### Net spin moment per atom and density of states near the Fermi level of films with (10-10) faces

Collected below are 7 films with (10-10) faces and their net spin moment per atom and density of states near the Fermi level, each value the result of a PBEsol calculation in GPAW.

```
crystal,crystal structure,film,net moment per atom (μB),DOS within 0.2 eV of the Fermi level (states/eV per atom)
FeNi(10-10),R-3m,4.3 Å,1.76,1.1
FePd(10-10),NiAs type,4.6 Å,1.66,0.6
CrFeSb2(10-10),P-3m1,3.4 Å,1.46,1.2
MnPdGe(10-10),P-62m,16.3 Å,1.15,0.4
FeSe(10-10),NiAs type,9.7 Å,0.99,1.1
NbFe2(10-10),P6_3/mmc,8.1 Å,0.78,1.5
Ta4V2C3(10-10),–,"8 Å, V at the surface",0.31,0.7
```

No clear pattern links net spin moment per atom and density of states near the Fermi level among these crystals. Looking at net spin moment per atom alone, FeNi(10-10) leads with 1.76 μB, and Ta4V2C3(10-10) trails with 0.31 μB.